This table holds calculated distance to the site's neighbours and change in volume per atom for 17 point defects in crystals that contain antimony. The method was PET-OMAD-S+D3(BJ), run in UPET.

| crystal | crystal structure | defect | mean distance to neighbours (Å) | change in volume (%) |
|---|---|---|---|---|
| Sb4Te5Se | Pm | 10% P | 2.883 | −3.488 |
| Al6InSb7 | R3m | 14.3% Si | 2.488 | −3.266 |
| BiSbTeSe2 | P2/m | 12.5% P | 2.687 | −2.127 |
| BiSbTe3 | R-3m | As-doped, cell of 30 atoms | 2.755 | −1.603 |
| In2SbP | P-4m2 | As-doped, cell of 32 atoms | 2.609 | −1.276 |
| SbTe | P-3m1 | 4.17% As | 2.924 | −0.691 |
| Ga5InSb4As2 | P3m1 | S-doped, cell of 36 atoms | 2.518 | 0.000 |
| BiSb5Te6 | P3m1 | Sn-doped, cell of 36 atoms | 3.052 | 0.017 |
| AlGa3Sb2As2 | Pmm2 | 12.5% Ge | 2.414 | 0.126 |
| Al4SbAs2P | Pm | 12.5% Ge | 2.420 | 0.352 |
| Sb2Te2S | P3m1 | Se-doped, cell of 45 atoms | 2.826 | 0.364 |
| Al5GaSb6 | Cm | 16.7% Te | 2.715 | 0.558 |
| In3SbP2 | C222 | 12.5% Si | 2.537 | 0.605 |
| Ga3SbAs2 | P3m1 | Se-doped, cell of 24 atoms | 2.556 | 0.937 |
| ZnGeSb2 | I-42d | Cd-doped, cell of 32 atoms | 2.709 | 1.283 |
| Sb2Se3 | R-3m | I-doped, cell of 35 atoms | 3.150 | 1.800 |
| AlGa2Sb3 | Pm | Sn-doped, cell of 24 atoms | 2.779 | 1.802 |

Here the distance to the site's neighbours does not follow the change in volume per atom in any clear pattern.